For 18 crystals of space group Fmm2, the longitudinal speed of sound and maximum zone-centre phonon frequency without LO shift were calculated with PET-OMat-S in UPET. The results are listed in the table below.

\begin{tabular}{lrr}
\hline
crystal & longitudinal speed of sound (km/s) & max. phonon at Γ, no LO shift (cm⁻¹) \\
\hline
Fe3CoB2 & 7.2 & 541.28 \\
TiTaAl9Mo & 7.0 & 391.17 \\
Fe3NiB2 & 7.0 & 522.56 \\
CoNi3B2 & 6.9 & 492.24 \\
FeCo2NiB2 & 6.9 & 512.81 \\
TiTaAl9W & 6.5 & 392.14 \\
HfTiTaAl9 & 6.4 & 355.80 \\
Mo10Si3Ge3 & 6.4 & 411.77 \\
W3Si4Ge2 & 6.1 & 395.19 \\
Ta3NbSi2 & 5.5 & 415.54 \\
TiTa3Si2 & 5.5 & 422.77 \\
ZrTa3Si2 & 5.4 & 399.97 \\
Co7Pt & 5.1 & 287.71 \\
In8AsN7 & 5.1 & 516.48 \\
Al3InCu2 & 4.5 & 272.95 \\
Al2Ga2Sb3As & 4.4 & 326.80 \\
Cu3W4 & 4.4 & 227.76 \\
Co2Sn3Pb & 3.8 & 198.29 \\
\hline
\end{tabular}

The maximum zone-centre phonon frequency without LO shift ranges from 198.29 cm⁻¹ for Co2Sn3Pb to 541.28 cm⁻¹ for Fe3CoB2. There is a general tendency for the longitudinal speed of sound to be higher where the maximum zone-centre phonon frequency without LO shift is higher. The tendency does not hold for In8AsN7 and TiTaAl9Mo. The maximum zone-centre phonon frequency without LO shift of In8AsN7, 516.48 cm⁻¹, is higher than that of TiTaAl9Mo, 391.17 cm⁻¹, but its longitudinal speed of sound, 5.1 km/s, is lower than the 7.0 km/s of TiTaAl9Mo. Although the maximum zone-centre phonon frequency without LO shift of FeCo2NiB2 (512.81 cm⁻¹) is close to that of In8AsN7 (516.48 cm⁻¹), the longitudinal speed of sound of FeCo2NiB2 is 6.9 km/s, clearly different from the 5.1 km/s of In8AsN7.